### Crystals that contain arsenic, Poisson's ratio and mean nearest-neighbour distance

For 9 crystals that contain arsenic, Poisson's ratio and mean nearest-neighbour distance were calculated with GFN1-xTB in tblite, and the table gives the results. Mean atomic masses come from the formulas, not from the calculations.

```
crystal	mean atomic mass (u)	Poisson's ratio	mean nearest-neighbour distance (Å)
Al8AsP7 (R3)	32	0.269	2.354
Al2GaAsP2 (Cm)	43	0.276	2.397
Al5GaAs5P (Pmm2)	51	0.302	2.403
Al2Ga4As3P3 (P1)	54	0.274	2.408
Al3Ga4As6P (I-4m2)	60	0.283	2.445
AlGa2As3 (Pm)	65	0.300	2.449
Ga6SbAs2P3 (P3m1)	65	0.300	2.469
Al2Ga2SbAs3 (Cmm2)	67	0.333	2.461
GaAs (rock salt)	72	0.357	2.698
```

Mean atomic mass and mean nearest-neighbour distance tend to rise together in this table. Al2Ga2SbAs3 and Ga6SbAs2P3 go against this tendency. The mean atomic mass of Al2Ga2SbAs3 is 67 u and that of Ga6SbAs2P3 is 65 u, but the mean nearest-neighbour distance of Al2Ga2SbAs3, 2.461 Å, is smaller than that of Ga6SbAs2P3, 2.469 Å. The mean nearest-neighbour distance is largest for GaAs and smallest for Al8AsP7.